For 9 films that contain arsenic we compute the electron affinity and band gap with PBEsol, using GPAW with local orbitals, and collect the results in the table below.

```
crystal               crystal structure                    film  electron affinity (eV)  band gap (eV)
Zn2Si2BiSb2As(11-20)                  –  8 Å, Bi at the surface                   4.183           0.16
Ga3InSbAs3(010)                      Cm                   6.2 Å                   4.683           0.19
Ga2InAs3(11-20)                    P3m1                   6.2 Å                   4.658           0.29
InAs(110)                   zinc blende                   6.5 Å                   4.484           0.37
GaInBiAs(11-20)                     R3m                   8.8 Å                   3.705           0.65
Ga2SbAs(11-20)                      R3m                   8.3 Å                   3.848           0.80
In2SbAs(11-20)                      R3m                   8.9 Å                   3.835           0.81
GaAlAs2(11-20)                     P3m1                   4.0 Å                   3.620           1.90
Al2B3AsN6(11-20)                      –  8 Å, As at the surface                   3.265           2.49
```

The table shows a general tendency for the electron affinity to drop as the band gap grows. Ga2InAs3(11-20) and Zn2Si2BiSb2As(11-20) depart from the trend. With a band gap of 0.29 eV, Ga2InAs3(11-20) exceeds Zn2Si2BiSb2As(11-20) (0.16 eV), yet the electron affinity of Ga2InAs3(11-20), 4.658 eV, is larger than that of Zn2Si2BiSb2As(11-20), 4.183 eV. The mean electron affinity is 4.273 eV among the 5 crystals that contain indium and 3.729 eV among the others.